Computed elastic constant C11 and lattice parameter a of crystals of the CsCl type that contain magnesium

Using UPET 0.3.1 and PET-MAD-S 1.6, we determined the elastic constant C11 and lattice parameter a of 9 crystals of the CsCl type that contain magnesium. The table summarizes these results.

```json
[
  {"crystal": "LaMg", "C11 (GPa)": 41.01, "a (Å)": 3.98},
  {"crystal": "LuMg", "C11 (GPa)": 66.66, "a (Å)": 3.71},
  {"crystal": "MgSc", "C11 (GPa)": 69.63, "a (Å)": 3.60},
  {"crystal": "LiMg", "C11 (GPa)": 34.65, "a (Å)": 3.43},
  {"crystal": "MgAg", "C11 (GPa)": 80.16, "a (Å)": 3.30},
  {"crystal": "MgAu", "C11 (GPa)": 92.19, "a (Å)": 3.28},
  {"crystal": "MgPd", "C11 (GPa)": 106.35, "a (Å)": 3.15},
  {"crystal": "MgRh", "C11 (GPa)": 190.60, "a (Å)": 3.09},
  {"crystal": "MgNi", "C11 (GPa)": 94.88, "a (Å)": 3.01}
]
```

Of the crystals listed, MgRh had the highest elastic constant C11 (190.60 GPa) and LiMg the lowest (34.65 GPa). In general, a higher elastic constant C11 went together with a smaller lattice parameter a, although not in every case. Against this tendency, the elastic constant C11 of LuMg (66.66 GPa) exceeded that of LiMg (34.65 GPa), while the lattice parameter a of LuMg, at 3.71 Å, was larger than that of LiMg, at 3.43 Å.